# Tabulated bulk modulus and Fermi velocity of crystals of the Cu3Au type

Listed below are 11 crystals of the Cu3Au type together with their bulk modulus and Fermi velocity, as calculated with optB88-vdW using VASP.

| crystal | bulk modulus (GPa) | mean Fermi velocity (×10⁵ m/s) |
|---|---|---|
| Fe3As | 124.82 | 2.9 |
| YSn3 | 58.31 | 6.8 |
| YPb3 | 51.89 | 5.7 |
| Co3W | 278.26 | 2.4 |
| CuAu3 | 142.77 | 9.1 |
| TiNi3 | 194.33 | 1.7 |
| NbIr3 | 313.60 | 5.9 |
| HfIr3 | 281.43 | 4.8 |
| YAl3 | 71.55 | 7.5 |
| TiCu3 | 124.82 | 2.3 |
| TaIr3 | 324.48 | 6.0 |

With 9.1 ×10⁵ m/s, the Fermi velocity of CuAu3 is the highest in the table. That of TiNi3, 1.7 ×10⁵ m/s, is the lowest. The values in the table reveal no clear connection between bulk modulus and Fermi velocity. The 3 crystals that contain yttrium have a mean Fermi velocity of 6.7 ×10⁵ m/s, while the others average 4.4 ×10⁵ m/s.